Table of outward shift of the neighbours and defect formation energy for germanium vacancies

This table covers 12 germanium vacancies. Its columns give the outward shift of the neighbours and defect formation energy. The numbers come from MACE-MPA-0 calculations run in MACE.

| crystal | crystal structure | defect | mean outward shift of neighbours (Å) | defect formation energy (eV) |
|---|---|---|---|---|
| Si5Ge3 | P3m1 | Ge vacancy (site 2 of 3), cell of 31 atoms | -0.2 | 2.819 |
| GeC7 | P-43m | Ge vacancy, cell of 63 atoms | -0.1 | -0.010 |
| Ge4SeS7 | R3m | Ge vacancy (next to 6 S), cell of 23 atoms | 0.2 | 4.224 |
| CdCu2GeSe4 | I-42m | Ge vacancy, cell of 31 atoms | -0.2 | 2.260 |
| Si2GeN4 | Imma | Ge vacancy, cell of 55 atoms | 0.1 | 4.061 |
| GaFe3Ge2 | P6/mmm | Ge vacancy, cell of 35 atoms | 0.0 | 2.370 |
| HfZn2Ge | P4/mmm | Ge vacancy, cell of 31 atoms | 0.0 | 1.621 |
| SiGe | P6_3/mmc | Ge vacancy, cell of 31 atoms | -0.2 | 2.583 |
| Si7Ge9 | Pm | Ge vacancy (site 5 of 9), cell of 31 atoms | -0.3 | 1.911 |
| SiGe2SnO8 | P2 | Ge vacancy (site 2 of 2), cell of 23 atoms | 0.1 | 10.269 |
| Ge7C | P3m1 | Ge vacancy (site 5 of 7), cell of 31 atoms | -0.4 | 1.381 |
| Ge3Sn3N8 | P-6 | Ge vacancy, cell of 27 atoms | 0.5 | 6.285 |

The defect formation energy and the outward shift of the neighbours tend to move together. Where the defect formation energy is higher, the outward shift of the neighbours is usually larger too. A few crystals may not follow this. Be careful with this trend. For the Ge vacancy in Si5Ge3, the defect formation energy is 2.819 eV and the outward shift of the neighbours is -0.2 Å. For the Ge vacancy in HfZn2Ge, the defect formation energy is 1.621 eV and the outward shift of the neighbours is 0.0 Å. Here the higher defect formation energy comes with an outward shift of the neighbours that is smaller.

Here is one more case that does not follow the tendency. It concerns the Ge vacancy in Si7Ge9 and the Ge vacancy in GeC7. The Ge vacancy in Si7Ge9 has a higher defect formation energy than the Ge vacancy in GeC7 (1.911 eV and -0.010 eV). But the Ge vacancy in Si7Ge9 has a smaller outward shift of the neighbours (-0.3 Å and -0.1 Å). Which crystal has the highest defect formation energy? The answer is the Ge vacancy in SiGe2SnO8, with 10.269 eV. The lowest defect formation energy is found for the Ge vacancy in GeC7, with -0.010 eV. The defect energies are for atoms exchanged with the pure elements. All of the defects are neutral.